Crystals of space group Cm: band gaps

We calculated band gaps for 16 crystals of space group Cm. The runs used LDA in CP2K 2026.2. Results are in the table. Before these calculations, the structures were relaxed with PBEsol. Mean atomic mass is included for reference. It is derived from the formula alone.

| crystal | band gap (eV) | mean atomic mass (u) |
|---|---|---|
| Cd5HgTe5Se | 0.20 | 123 |
| Zn4CdTe5 | 0.90 | 101 |
| Cd4Pb4SeS7 | 1.18 | 99 |
| Ge5Te4S | 0.46 | 91 |
| AlGaIn3As5 | 0.00 | 82 |
| In2Cd3GeO8 | 0.22 | 55 |
| Si3Sn | 0.00 | 51 |
| Ga2InN3 | 0.74 | 49 |
| Si3Ge4C | 0.00 | 48 |
| Al6As5P | 1.51 | 47 |
| Al3NiCu3 | 0.00 | 47 |
| Al2Ga3AsP4 | 1.40 | 46 |
| Y3Sc2GaN6 | 0.31 | 43 |
| Al2Ga2InN5 | 1.65 | 38 |
| MgMnGe2N4 | 0.00 | 35 |
| Si6GeC5 | 0.00 | 25 |

Mean band gap: 0.00 eV for the 3 crystals that contain silicon, 0.66 eV for the rest. The band gap does not follow the mean atomic mass in any clear way in this set.